The following 10 crystals of space group Pnma are listed with their volume per atom, formation energy and net spin moment per atom outside the frozen 4f shells, as calculated with PBE+U in the program VASP. The mean atomic mass requires no calculation beyond the formula, so it is not a computed result.

| crystal | volume per atom (Å³) | mean atomic mass (u) | formation energy (eV/atom) | net moment per atom, without frozen 4f (μB) |
|---|---|---|---|---|
| NdVO3 | 12.3 | 48.64 | -3.23 | 0.000 |
| NdNiO3 | 11.6 | 50.19 | -2.44 | 0.200 |
| SmMnO3 | 12.2 | 50.66 | -3.00 | 0.800 |
| DyCrO3 | 11.4 | 52.50 | -3.23 | 0.000 |
| TmVO3 | 11.4 | 53.57 | -3.32 | 0.000 |
| HoCoO3 | 10.4 | 54.37 | -2.67 | 0.000 |
| NdEuCuS3 | 21.8 | 75.99 | -1.90 | 1.167 |
| EuTm2O4 | 14.3 | 79.12 | -3.80 | 1.000 |
| Pr2GdSe3N | 25.7 | 98.57 | -2.06 | 1.000 |
| GdHoOs | 24.4 | 170.80 | -0.17 | 2.395 |

On the whole, the net spin moment per atom outside the frozen 4f shells and the volume per atom rise together: where the net spin moment per atom outside the frozen 4f shells is larger, the volume per atom is mostly larger too. One counterexample is NdNiO3, whose net spin moment per atom outside the frozen 4f shells of 0.200 μB is larger than that of NdVO3 (0.000 μB), although its volume per atom, 11.6 Å³, is smaller than the 12.3 Å³ of NdVO3. Of the crystals listed, 7 contain oxygen. Their mean net spin moment per atom outside the frozen 4f shells is 0.286 μB, while that of the others is 1.521 μB.